# Point defects in crystals that contain arsenic: distance to the site's neighbours and maximum gap near the Fermi level

Calculations with r2SCAN+rVV10 in the unnamed plane-wave code gave the distance to the site's neighbours and maximum gap near the Fermi level of the 11 point defects in crystals that contain arsenic in this table.

```
crystal      crystal structure                      defect  mean distance to neighbours (Å)  max. gap near the Fermi level (eV)
Ga3In2As5                  R3m  Si-doped, cell of 30 atoms                            2.385                                 0.3
Ge2As2Te5                P-3m1                    12.5% Sn                            3.039                                 0.3
Ga2In5As5P2                R3m  Cd-doped, cell of 56 atoms                            2.558                                 0.3
GeAs2Te4                  R-3m  Br-doped, cell of 28 atoms                            3.053                                 0.4
ZnSnAs2                  I-42d  Ga-doped, cell of 32 atoms                            2.463                                 0.5
InAs               zinc blende  Se-doped, cell of 32 atoms                            2.680                                 0.6
Al5GaAs3P3                P3m1  Pb-doped, cell of 48 atoms                            2.667                                 0.8
GaAs               zinc blende  Zn-doped, cell of 32 atoms                            2.423                                 1.1
Ga2AsP                     R3m   S-doped, cell of 32 atoms                            2.452                                 1.1
Ba2MgAs2                Cmc2_1  Rb-doped, cell of 30 atoms                            3.409                                 1.3
Al3Ga4As5P2                R3m  Si-doped, cell of 42 atoms                            2.375                                 1.3
```

Across this table, distance to the site's neighbours and maximum gap near the Fermi level vary without a clear connection.